### Computed data for crystals of space group C2/c: density, formation energy and band gap

The table lists the calculated density, formation energy and band gap of 7 crystals of space group C2/c, obtained with vdW-DF-cx in SIESTA.

```
crystal  density (g/cm³)  formation energy (eV/atom)  band gap (eV)
ZrTa2C3           11.710                       −0.87            0.0
MnIrBr6            5.739                       −0.80            0.0
TiIrBr6            5.682                       −1.10            0.0
Mn2CrO4            5.048                       −1.85            0.3
Li2ZrO3            4.163                       −3.02            3.8
Li2TiO3            3.493                       −2.94            2.5
NaSi               1.793                       −0.02            1.1
```

Crystals with a larger band gap tend to have a lower density. Against this tendency, Li2ZrO3 has a larger band gap than NaSi (3.8 eV and 1.1 eV) and still a higher density (4.163 g/cm³ and 1.793 g/cm³). ZrTa2C3 has the highest density in the table (11.710 g/cm³), and NaSi has the lowest density (1.793 g/cm³).